Below are calculated Young's modulus, basal-plane product of resistivity and mean free path and basal-plane Drude plasma energy for 9 crystals that contain ruthenium. The method throughout is PBE, and the code is VASP 6.6.1.

\begin{tabular}{lrrrr}
\hline
crystal & structure & Young's modulus (GPa) & basal-plane product of resistivity and mean free path (×10⁻¹⁶ Ω m²) & basal-plane Drude plasma energy (eV) \\
\hline
Sc3CuRu2 & P-3m1 & 141.6 & 18.13 & 3.61 \\
Sc3Cu2Ru & P-3m1 & 115.5 & 10.87 & 4.70 \\
RuO2 & rutile & 260.2 & 12.62 & 3.45 \\
Sc2AlRu3 & P-3m1 & 165.9 & 10.86 & 4.54 \\
Al3Rh2Ru & P-3m1 & 294.7 & 14.47 & 5.42 \\
TaNbRu2 & P4/mmm & 224.4 & 8.00 & 5.67 \\
Al2CuRu & P4/mmm & 211.8 & 12.38 & 5.75 \\
NbAl2Ru3 & P-3m1 & 279.0 & 15.07 & 3.77 \\
TiNbRu2 & P4/mmm & 227.2 & 9.22 & 4.99 \\
\hline
\end{tabular}

Do not look for a trend between the basal-plane product of resistivity and mean free path and the Young's modulus here, because the table does not show one. Of all the entries, Al3Rh2Ru has the highest Young's modulus, at 294.7 GPa, and Sc3Cu2Ru has the lowest, at 115.5 GPa.